For 10 films with (110) faces I calculated the net spin moment per atom, surface energy and density of states near the Fermi level with PBEsol, using VASP 6.6.1. The results are in the table.

```
crystal,crystal structure,film,net moment per atom (μB),surface energy (J/m²),DOS within 0.2 eV of the Fermi level (states/eV per atom)
MnFeCoPt(110),P4mm,4.0 Å,2.21,2.23,0.7
MnCdCoSi(110),P4mm,7.8 Å,0.79,1.67,0.7
MnNi2Sb(110),Heusler,6.3 Å,1.06,1.27,0.7
FeCo2Si(110),Heusler,5.9 Å,1.18,2.27,0.8
MnFePdSi(110),F-43m,4.1 Å,1.28,1.81,0.9
CoNi2Cu2(110),I4/mmm,7.0 Å,0.57,2.38,1.0
Co2CuPt(110),Pmmm,4.2 Å,0.99,1.97,1.1
Fe2CoNi2(110),I4/mmm,3.5 Å,1.77,2.70,1.3
FeCo2Ni3(110),P4mm,3.5 Å,1.45,2.68,1.4
Co3Ni2Ru(110),Pmmm,6.1 Å,1.00,2.43,1.4
```

Fe2CoNi2(110) had the highest surface energy in the table (2.70 J/m²), and MnNi2Sb(110) had the lowest surface energy (1.27 J/m²). Crystals with a higher surface energy mostly had a higher density of states near the Fermi level as well. This did not hold for MnFeCoPt(110) compared with MnFePdSi(110). With a higher surface energy of 2.23 J/m² against 1.81 J/m², MnFeCoPt(110) still had a lower density of states near the Fermi level, 0.7 states/eV per atom against 0.9 states/eV per atom. The 4 crystals that contain manganese had a mean surface energy of 1.75 J/m², against 2.41 J/m² for the rest.